**Computed outward shift of the neighbours, defect formation energy and maximum shift of a host atom for palladium vacancies**

In the following table, 11 palladium vacancies are compared by their outward shift of the neighbours, defect formation energy and maximum shift of a host atom, as calculated with PET-MAD-S 1.6 in UPET.

| crystal | crystal structure | defect | mean outward shift of neighbours (Å) | defect formation energy (eV) | max. shift of a host atom (Å) |
|---|---|---|---|---|---|
| PdPtTe4 | P2_1/c | Pd vacancy, cell of 23 atoms | -0.02 | 0.5 | 0.09 |
| PdPt | P4/mmm | Pd vacancy, −0.5% biaxial strain in the (001) plane, cell of 31 atoms | -0.06 | 1.0 | 0.11 |
| Al3Pd4Si | R3 | Pd vacancy (next to 5 Al, 6 Pd and 2 Si), cell of 31 atoms | -0.04 | 2.3 | 0.12 |
| SrPd2 | cubic Laves | Pd vacancy, cell of 23 atoms | 0.00 | 1.8 | 0.03 |
| HfPdSi | Pnma | Pd vacancy, cell of 23 atoms | -0.03 | 2.7 | 0.10 |
| CuPd3 | I4/mmm | Pd vacancy (site 1 of 2), cell of 31 atoms | -0.05 | 1.3 | 0.09 |
| Pd | P6_3/mmc | Pd vacancy (site 1 of 2), +1% biaxial strain in the (0001) plane, cell of 35 atoms | -0.04 | 1.5 | 0.04 |
| Pd4Pt | R-3m | Pd vacancy (next to 12 Pd), cell of 34 atoms | -0.04 | 1.5 | 0.06 |
| LaPd2As2 | I4/mmm | Pd vacancy, cell of 24 atoms | -0.11 | 0.5 | 0.12 |
| CdPd5As | P4/mmm | Pd vacancy (12-fold site), cell of 27 atoms | -0.02 | 1.2 | 0.08 |
| PdPt3Si4 | Pm | Pd vacancy, cell of 31 atoms | -0.09 | 1.8 | 0.22 |

Of the crystals listed, the Pd vacancy in PdPt3Si4 has the largest maximum shift of a host atom, at 0.22 Å, and the Pd vacancy in SrPd2 has the smallest, at 0.03 Å. Crystals with a larger maximum shift of a host atom generally have a smaller outward shift of the neighbours. Against this tendency, the outward shift of the neighbours of the Pd vacancy in PdPtTe4 is larger than that of the Pd vacancy in Pd, -0.02 Å as opposed to -0.04 Å, even though the Pd vacancy in PdPtTe4 has the larger maximum shift of a host atom of the two (0.09 Å as opposed to 0.04 Å). A mean maximum shift of a host atom of 0.15 Å is found for the 3 crystals that contain silicon, against 0.08 Å for all others in the table. The defects are neutral, and their energies refer to atoms exchanged with the pure elements.